The band gap and volume per atom of 8 crystals that contain oxygen were computed at the LDA level with SIESTA 5.4.2. The table below gives the results. Unlike the other columns, the mean atomic mass came from the formula rather than from the calculations.

```
crystal    structure  mean atomic mass (u)  band gap (eV)  volume per atom (Å³)
TiO            P-62m                 31.93           0.00                   9.9
ZnSnO2          P4mm                 54.02           1.29                  15.8
TaVW2O11         R3m                 51.70           1.37                  14.2
MgAl2O4         Imma                 20.32           4.92                   9.1
Mg2ZrO4         Imma                 29.12           3.86                  11.6
Ca2NbSnO6     P4/mmm                 38.78           0.00                  12.7
Sr3P2O8         R-3m                 34.83           5.82                  12.1
MgSn2O3       P4/nmm                 51.62           0.96                  16.7
```

The mean atomic mass mostly rose with the volume per atom across the table. An exception appeared between Mg2ZrO4 and TiO. The volume per atom was 11.6 Å³ for Mg2ZrO4 and 9.9 Å³ for TiO, but the mean atomic mass was 29.12 u and 31.93 u, so the mean atomic mass of Mg2ZrO4 was lower. The mean volume per atom was 15.1 Å³ for the 3 crystals that contain tin and 11.4 Å³ for all other entries. Of all entries, MgSn2O3 gave the largest volume per atom (16.7 Å³) and MgAl2O4 the smallest (9.1 Å³). LDA band gaps tend to underestimate the measured gaps.